### Computed formation energy, density and Debye temperature of crystals that contain magnesium

MACE 0.3.16 calculations at the MACE-MPA-0 level provide the formation energy, density and Debye temperature listed here for 16 crystals that contain magnesium.

```
crystal        structure  formation energy (eV/atom)  density (g/cm³)  elastic Debye temperature (K)
Mg4HfSiO8           C2/m                       -2.95              4.6                            601
Mg4ZnO5             I4/m                       -2.56              4.1                            766
MgSi2O4             Imma                       -2.37              3.1                            543
MgInPO5           P2_1/c                       -2.36              3.9                            335
MgCdO2              Pmmn                       -1.93              6.0                            473
MgZn4O5              R3m                       -1.80              4.9                            429
Mg2BiSb3O12         Cmm2                       -1.80              6.3                            519
Ca2MgSe3            Immm                       -1.74              3.8                            331
MgZn6O7             C2/m                       -1.63              6.2                            517
MgHgO2              P3m1                       -1.49              7.1                            227
Mg2Cu3O5             R3m                       -1.41              4.4                            330
CaMgSnPBr3          Pmmm                       -1.14              3.8                            231
Mg2InCuSe4            P1                       -0.81              4.3                            217
Mg3Sn3Se2S4         P2/m                       -0.78              4.2                            258
Mg8Hg4Te7Se4S       P3m1                       -0.73              4.8                            179
MgZnHg2Te4          Pmm2                       -0.43              6.0                            160
```

As a rule, a higher Debye temperature goes with a lower formation energy in this table, though not in every case. Against the tendency, MgZn6O7 has a higher Debye temperature than MgInPO5 (517 K against 335 K) and still a formation energy that is higher, -1.63 eV/atom against -2.36 eV/atom. Debye temperature averages 474 K among the 10 crystals that contain oxygen and 229 K among the others. Of all entries, Mg4ZnO5 has the highest Debye temperature, at 766 K, and MgZnHg2Te4 the lowest, at 160 K.